The table lists the density, formation energy and volume per atom of 14 crystals of three elements, calculated with MACE-MPA-0 in MACE 0.3.16. The mean atomic mass is not a calculated result but follows directly from the chemical formula.

| crystal | structure | density (g/cm³) | mean atomic mass (u) | formation energy (eV/atom) | volume per atom (Å³) |
|---|---|---|---|---|---|
| AgAuSb3 | C2 | 8.70 | 134.02 | 0.047 | 25.58 |
| LaIr3B2 | P6/mmm | 14.47 | 122.86 | -0.654 | 14.10 |
| Sn3Te2Se | C2/m | 6.16 | 115.05 | -0.344 | 31.01 |
| AlIn3As4 | P-43m | 4.98 | 83.89 | -0.293 | 27.97 |
| Rb3PtO2 | P4_2/mnm | 5.17 | 80.58 | -1.037 | 25.86 |
| NbGaP | P-62m | 6.84 | 64.53 | -0.433 | 15.66 |
| Zn2CdS3 | Cmc2_1 | 4.27 | 56.56 | -0.755 | 22.02 |
| ZrHfO4 | P2_1/c | 7.09 | 55.62 | -3.597 | 13.03 |
| YAlP2 | P3m1 | 2.91 | 44.46 | -0.719 | 25.39 |
| BaMg2O3 | Immm | 4.74 | 38.99 | -2.721 | 13.65 |
| YCN | C2/m | 4.38 | 38.31 | -0.552 | 14.51 |
| Ga2Ge2O7 | C2/c | 4.78 | 36.06 | -1.886 | 12.53 |
| Na2MnCl4 | Pbam | 2.46 | 34.67 | -1.623 | 23.41 |
| Ti2CN | Pmmm | 5.12 | 30.44 | -1.357 | 9.88 |

Crystals with a higher formation energy tend to have a larger volume per atom as well. Compared with Rb3PtO2, NbGaP has a higher formation energy (-0.433 eV/atom against -1.037 eV/atom) but a smaller volume per atom (15.66 Å³ against 25.86 Å³), contrary to the trend. A further exception is LaIr3B2, which has a higher formation energy than Na2MnCl4 (-0.654 eV/atom against -1.623 eV/atom) but a smaller volume per atom (14.10 Å³ against 23.41 Å³).